Minimum direct gap, mean nearest-neighbour distance and effective electron mass of crystals that contain caesium

For 11 crystals that contain caesium the table gives minimum direct gap, mean nearest-neighbour distance and effective electron mass, each value calculated at the LDA level with GPAW.

| crystal | structure | minimum direct gap (eV) | mean nearest-neighbour distance (Å) | electron mass (mₑ) |
|---|---|---|---|---|
| CsMgAgSe2 | P-4m2 | 0.5 | 2.844 | 0.11 |
| CsPbBr2F | P4/mmm | 1.4 | 2.854 | 0.20 |
| CsPbCl3 | cubic perovskite | 1.4 | 2.982 | 0.22 |
| Cs2AgBiBr6 | Fm-3m | 2.2 | 2.944 | 0.27 |
| Cs2PtC2 | P-3m1 | 1.2 | 2.179 | 0.30 |
| CsBa2PI2 | P-6m2 | 1.2 | 3.395 | 0.37 |
| CsLuS2 | R-3m | 2.4 | 2.837 | 0.40 |
| Cs2TlBiF6 | Fm-3m | 2.3 | 2.483 | 0.41 |
| CsLaS2 | R-3m | 2.3 | 3.014 | 0.53 |
| CsKHI | P4mm | 2.8 | 2.915 | 0.66 |
| Cs2AgBiF6 | Fm-3m | 3.2 | 2.436 | 0.72 |

Cs2AgBiF6 comes out with the largest effective electron mass in the table, 0.72 mₑ, while CsMgAgSe2 has the smallest, 0.11 mₑ. The effective electron mass and the minimum direct gap go the same way on the whole, in that the larger the one, the larger the other, as a rule rather than without fail. An exception is Cs2PtC2: its effective electron mass is larger than that of CsPbBr2F (0.30 mₑ against 0.20 mₑ), yet its minimum direct gap is smaller (1.2 eV against 1.4 eV).